### Crystals of space group Pnma that contain oxygen: band gap and maximum atomic spin moment

Below you'll find band gap and maximum atomic spin moment for 8 crystals of space group Pnma that contain oxygen. These are calculated values (r2SCAN, run in VASP).

| crystal | band gap (eV) | max. spin moment of an atom (μB) |
|---|---|---|
| VO2 | 0.00 | 1.098 |
| SrRuO3 | 0.00 | 1.429 |
| LaMnO3 | 0.00 | 3.763 |
| ZrCrO3 | 0.64 | 3.677 |
| CaMnO3 | 0.88 | 2.784 |
| LaCrO3 | 1.66 | 2.792 |
| MnSeO3 | 2.29 | 4.566 |
| NaMnPO4 | 2.98 | 4.577 |

The mean band gap is 1.54 eV among the 4 crystals that contain manganese and 0.57 eV among the remaining ones. Crystals with a larger band gap mostly have a larger maximum atomic spin moment as well, though not in every case. One exception is CaMnO3 compared with LaMnO3: the band gap of CaMnO3 is larger (0.88 eV against 0.00 eV), but its maximum atomic spin moment is smaller, at 2.784 μB against 3.763 μB.